Entries: 6 crystals of space group R3c. For each, lattice parameter a and formation energy as calculated with PBE+D3(BJ) (VASP 6.6.1).

```
crystal  a (Å)  formation energy (eV/atom)
AlBiO3   5.378                     −2.1951
GaBiO3   5.556                     −1.5991
AlGaS3   6.076                     −0.9115
ZnGeS3   6.153                     −0.3957
ZnSnS3   6.363                     −0.5299
GaInS3   6.383                     −0.6364
```

Crystals with a higher formation energy mostly have a larger lattice parameter a as well. Counterexample: formation energy of ZnGeS3 is higher than that of GaInS3 (−0.3957 eV/atom, −0.6364 eV/atom), yet the lattice parameter a of ZnGeS3 is smaller (6.153 Å, 6.383 Å). Range of lattice parameter a: from 5.378 Å for AlBiO3 to 6.383 Å for GaInS3.